Table of elastic constant C13, elastic constant C33 and shear modulus for crystals of three elements

The table below lists the elastic constant C13, elastic constant C33 and shear modulus of 10 crystals of three elements, as calculated with PET-MAD-S 1.6 in UPET.

```
crystal   structure  C13 (GPa)  C33 (GPa)  shear modulus (GPa)
Ta3Al3C5   P6_3/mmc      118.2      288.2                  141
TiRuC         P-62m      159.5      392.7                  136
Sr2HgPt         R3m       14.0       39.8                   12
TiNb5N6       P-6m2       61.9      590.3                  184
Zr2GaSb3      P-4m2       58.1      162.8                   51
TiWC           P3m1      151.4      429.6                  103
Y4GaSb         R-3m       41.3       77.8                   16
MgAgP        P4/nmm       65.1      128.2                   35
Ge3Se2S       P-3m1       42.6       85.7                   36
ScIn5N6        P3m1       95.6      202.6                   53
```

The table showed a tendency for the elastic constant C33 to be higher in crystals where the shear modulus was higher. One exception was Ta3Al3C5, whose shear modulus of 141 GPa was higher than the 103 GPa of TiWC, while its elastic constant C33, 288.2 GPa, was lower than that of TiWC, 429.6 GPa.

The highest shear modulus in the table was that of TiNb5N6 (184 GPa), and the lowest was that of Sr2HgPt (12 GPa). A mean shear modulus of 141 GPa was found for the 3 crystals that contain titanium, against 49 GPa for the rest.